Change in volume per atom and distance to the site's neighbours for a set of point defects in crystals that contain tellurium

PET-OMAD-S calculations performed in UPET 0.3.1 provide the change in volume per atom and distance to the site's neighbours of the 7 point defects in crystals that contain tellurium collected here.

```
crystal    crystal structure                      defect  change in volume (%)  mean distance to neighbours (Å)
Hg4TeS3                P-4m2                      25% Bi                 8.726                             2.72
Cd4TeSe2S                 Pm   P-doped, cell of 32 atoms                -2.028                             2.47
ZnCdTe2                 Pmm2                    16.7% Cl                -2.010                             2.55
Cd4HgTe5                 I-4  In-doped, cell of 30 atoms                 0.598                             2.82
BaTe2                 I4/mcm                      25% Cs                 3.493                             3.76
Zr6NiTe2               P-62m                    16.7% Hf                -0.496                             2.56
Pb2TeSe                 R-3m  Cl-doped, cell of 28 atoms                 0.428                             3.19
```

A larger distance to the site's neighbours is, for most entries, accompanied by a larger change in volume per atom. Cl-doped Pb2TeSe and Hg4TeS3 with 25% Bi run counter to this tendency. With 3.19 Å, Cl-doped Pb2TeSe has a larger distance to the site's neighbours than Hg4TeS3 with 25% Bi with 2.72 Å, but a smaller change in volume per atom: 0.428 % compared with 8.726 %. For the crystals that contain cadmium, 3 in number, the change in volume per atom averages -1.147 %. The others average 3.038 %.